Computed mean nearest-neighbour distance and formation energy in crystals that contain germanium

Below are 10 crystals that contain germanium. Their mean nearest-neighbour distance and formation energy come from PET-MAD-S 1.6 calculations run in UPET. The column for mean atomic mass is taken from the formula alone.

| crystal | structure | mean nearest-neighbour distance (Å) | formation energy (eV/atom) | mean atomic mass (u) |
|---|---|---|---|---|
| MgZnGeSb2 | P-6m2 | 2.65 | -0.014 | 81 |
| Zr4GeSb7 | Pm | 2.94 | -0.629 | 107 |
| Si2Ge3Pb | C222_1 | 2.46 | 0.129 | 80 |
| TiNbSiGe | Pmmm | 2.62 | -0.362 | 60 |
| ZrSi4Ge4C | Cm | 2.21 | 0.179 | 51 |
| Si12GeC3 | I-4m2 | 2.08 | 0.245 | 28 |
| SiGe2C | P3m1 | 2.10 | 0.421 | 46 |
| GeSe | rock salt | 2.82 | -0.141 | 76 |
| ZrTiGe2 | Pmmn | 2.66 | -0.555 | 71 |
| ZrTiGe2 | Amm2 | 2.66 | -0.529 | 71 |

Sorting by formation energy roughly sorts by mean nearest-neighbour distance as well, but in the opposite direction. This does not hold for GeSe against ZrTiGe2 (Pmmn). With -0.141 eV/atom its formation energy is higher than the -0.555 eV/atom of ZrTiGe2 (Pmmn), but its mean nearest-neighbour distance is larger: 2.82 Å compared with 2.66 Å. Split by whether they contain carbon, the crystals give mean formation energies of 0.282 eV/atom (the 3 that do) and -0.300 eV/atom (the rest).